**Mean nearest-neighbour distance and formation energy for a set of crystals that contain tellurium**

For 16 crystals that contain tellurium I calculated the mean nearest-neighbour distance and formation energy with r2SCAN, running the calculations in GPAW 26.7.0. The table lists the results.

| crystal | structure | mean nearest-neighbour distance (Å) | formation energy (eV/atom) |
|---|---|---|---|
| HgTe | rock salt | 3.05 | -0.0771 |
| HgZnTe2 | Cm | 2.69 | -0.3899 |
| Rb2Cu2TeSe | P4mm | 2.92 | -0.6389 |
| SrCaTe2 | P4/mmm | 3.28 | -1.9529 |
| SrGeTeSe6 | P312 | 2.61 | -0.3752 |
| ZnCdHg3Te4Se | Cm | 2.70 | -0.3790 |
| MgCdHgTe3 | P3m1 | 2.82 | -0.6091 |
| Zn2Hg3Te4Se | Imm2 | 2.66 | -0.3683 |
| Ga2GeTe2Se2 | I-4m2 | 2.69 | -0.1830 |
| Cd2CuAg3Ge2Te8 | C2 | 2.66 | -0.2129 |
| NbTe4 | P4/mcc | 2.89 | -0.3696 |
| Rb4TeS | R-3m | 3.43 | -1.2018 |
| HgZnTe2 | R-3m | 2.91 | -0.1437 |
| Sn3PbTe4 | Pm-3m | 3.20 | -0.3132 |
| SiGeSn2Te8 | Pmmm | 2.80 | 0.1873 |
| Bi2TeO2 | I4/mmm | 2.56 | -0.9398 |

The mean nearest-neighbour distance ranges from 2.56 Å for Bi2TeO2 up to 3.43 Å for Rb4TeS. Knowing the mean nearest-neighbour distance of a crystal in this table tells little about its formation energy.

Not every crystal here is known to be makeable. The calculations do not settle this, and some of the structures exist only on paper.